**Computed effective electron mass, minimum direct gap and effective hole mass of single layers**

Here we have 8 single layers. Their effective electron mass, minimum direct gap and effective hole mass were computed with r2SCAN, using GPAW 26.7.0. The structures used here had already been relaxed with PBEsol.

<table>
<tr><th>crystal</th><th>electron mass (mₑ)</th><th>minimum direct gap (eV)</th><th>hole mass (mₑ)</th></tr>
<tr><td>HgSbSe2S</td><td>0.187</td><td>1.12</td><td>0.245</td></tr>
<tr><td>PbSb2Te4</td><td>0.109</td><td>1.16</td><td>0.256</td></tr>
<tr><td>InI</td><td>0.224</td><td>2.31</td><td>0.253</td></tr>
<tr><td>SnIBr</td><td>0.307</td><td>2.96</td><td>1.084</td></tr>
<tr><td>PbIBr</td><td>0.316</td><td>3.49</td><td>1.411</td></tr>
<tr><td>LiBiCl4</td><td>0.519</td><td>3.56</td><td>1.139</td></tr>
<tr><td>ZnSiCl6</td><td>2.564</td><td>4.40</td><td>1.874</td></tr>
<tr><td>SrIBr</td><td>0.664</td><td>5.28</td><td>0.926</td></tr>
</table>

The minimum direct gap and the effective electron mass move in the same direction for most of these crystals, with a larger minimum direct gap generally meaning a larger effective electron mass. The tendency does not hold for PbSb2Te4 and HgSbSe2S. The minimum direct gap is 1.16 eV for PbSb2Te4 and 1.12 eV for HgSbSe2S, while the effective electron mass is 0.109 mₑ and 0.187 mₑ respectively, so the effective electron mass of PbSb2Te4 is smaller. At one end of the minimum direct gap range we find SrIBr with 5.28 eV, and at the other end HgSbSe2S with 1.12 eV.